Films that contain ruthenium compared by work function and density of states near the Fermi level

Here we collect calculated work function and density of states near the Fermi level for 10 films that contain ruthenium. The calculations used LDA and were run in SIESTA. All structures used here were first relaxed with PBEsol.

```json
[
  {"crystal": "RuB2(100)", "crystal structure": "–", "film": "7 Å, Ru at the surface", "work function (eV)": 5.1, "DOS within 0.2 eV of the Fermi level (states/eV per atom)": 0.30},
  {"crystal": "Co2Ru3B10(100)", "crystal structure": "–", "film": "7 Å, Co at the surface", "work function (eV)": 5.2, "DOS within 0.2 eV of the Fermi level (states/eV per atom)": 0.41},
  {"crystal": "IrRuSi4(11-20)", "crystal structure": "R-3m", "film": "7.7 Å", "work function (eV)": 4.9, "DOS within 0.2 eV of the Fermi level (states/eV per atom)": 0.48},
  {"crystal": "TiTaRu2(100)", "crystal structure": "Pmma", "film": "4.4 Å", "work function (eV)": 4.4, "DOS within 0.2 eV of the Fermi level (states/eV per atom)": 0.61},
  {"crystal": "TaNbRu2(110)", "crystal structure": "P4/mmm", "film": "4.3 Å", "work function (eV)": 4.3, "DOS within 0.2 eV of the Fermi level (states/eV per atom)": 0.98},
  {"crystal": "IrRu(11-20)", "crystal structure": "R-3m", "film": "5.4 Å", "work function (eV)": 4.9, "DOS within 0.2 eV of the Fermi level (states/eV per atom)": 1.23},
  {"crystal": "RhRu(100)", "crystal structure": "C2", "film": "9.1 Å", "work function (eV)": 4.8, "DOS within 0.2 eV of the Fermi level (states/eV per atom)": 1.25},
  {"crystal": "AlCoRu(001)", "crystal structure": "Cmcm", "film": "8.5 Å", "work function (eV)": 4.9, "DOS within 0.2 eV of the Fermi level (states/eV per atom)": 1.34},
  {"crystal": "Co2Ru(100)", "crystal structure": "–", "film": "9 Å, Co at the surface", "work function (eV)": 4.6, "DOS within 0.2 eV of the Fermi level (states/eV per atom)": 1.36},
  {"crystal": "CoNiRu(010)", "crystal structure": "Imm2", "film": "8.8 Å", "work function (eV)": 5.1, "DOS within 0.2 eV of the Fermi level (states/eV per atom)": 1.64}
]
```

Co2Ru3B10(100) has the largest work function in the table (5.2 eV), and TaNbRu2(110) the smallest (4.3 eV). Sorting the table by density of states near the Fermi level does not bring the work function into any recognizable order.